Using SevenNet-0 as implemented in SevenNet 0.13.0, we obtain the formation energy and density of 18 crystals of space group Imm2, shown in the table.

| crystal | formation energy (eV/atom) | density (g/cm³) |
|---|---|---|
| AlGaAuSb3 | -0.09 | 5.98 |
| HfTi2SnO8 | -2.82 | 6.16 |
| IrRu3 | -0.03 | 14.61 |
| ZrAl2PbO6 | -2.60 | 6.89 |
| GaSn | 0.03 | 6.49 |
| Cu2GeTe3 | -0.13 | 5.85 |
| Si7Ge3 | -0.01 | 3.23 |
| CdSiO3 | -1.89 | 6.21 |
| RuRe3 | -0.07 | 18.54 |
| Y3AlInN5 | -1.12 | 5.93 |
| HfTaSnO6 | -2.49 | 9.26 |
| Ba2Sr2BiSb | -0.87 | 5.09 |
| Ta3AsP2 | -0.75 | 11.33 |
| Na2LiAg2F5 | -2.01 | 4.45 |
| AlGaInSb3 | -0.14 | 4.95 |
| Si3GeSn2 | 0.11 | 4.29 |
| MgZn3O4 | -1.72 | 5.02 |
| MnCoSn2 | -0.08 | 8.02 |

Knowing the density of a crystal here says little about its formation energy. Of all crystals listed, Si3GeSn2 shows the highest formation energy, at 0.11 eV/atom, while HfTi2SnO8 shows the lowest, at -2.82 eV/atom. For the 5 crystals that contain oxygen, we find a mean formation energy of -2.30 eV/atom. The remaining crystals average -0.40 eV/atom. The formation energy separates AlGaInSb3 (-0.14 eV/atom) clearly from MgZn3O4 (-1.72 eV/atom), even though their values of density are nearly equal at 4.95 g/cm³ and 5.02 g/cm³.